The linear thermal expansion coefficient at 300 K, Poisson's ratio and volume per atom of crystals that contain selenium

The following table presents calculated values of the linear thermal expansion coefficient at 300 K, Poisson's ratio and volume per atom for 11 crystals that contain selenium. The calculations were performed in VASP with PBEsol. The mean atomic mass listed in the table is not a result of the calculations but follows directly from the chemical formula.

```
crystal,linear thermal expansion at 300 K (×10⁻⁶/K),Poisson's ratio,mean atomic mass (u),volume per atom (Å³)
Hg4Te3Se (P-43m),4.78,0.3599,158.02,33.2
Bi4Se3 (R-3m),13.85,0.2886,153.26,29.6
SnPbTeSe (R3m),19.08,0.2527,133.12,29.7
SnPb2Se3 (P-3m1),19.64,0.2597,128.34,27.6
Ba2TeSe (P4/mmm),15.61,0.2632,120.31,38.7
CdPb2SeS2 (P-3m1),18.84,0.3286,111.65,24.4
ZnCd2Te2Se (P3m1),6.41,0.3389,104.06,30.1
BeCdTeSe (Pmm2),7.34,0.3119,82.00,24.8
MgGeSe3 (R-3),12.81,0.3444,66.77,22.2
SiSe2 (I-42d),11.10,0.2259,62.01,25.4
Mg4TeSe3 (Cm),3.68,0.3620,57.72,27.8
```

In most cases, a larger linear thermal expansion coefficient at 300 K is accompanied by a lower Poisson's ratio. Compared with SiSe2, CdPb2SeS2 has the larger linear thermal expansion coefficient at 300 K (18.84 ×10⁻⁶/K against 11.10 ×10⁻⁶/K) and nevertheless the higher Poisson's ratio (0.3286 against 0.2259), contrary to the tendency. The linear thermal expansion coefficient at 300 K ranges from 3.68 ×10⁻⁶/K for Mg4TeSe3 to 19.64 ×10⁻⁶/K for SnPb2Se3.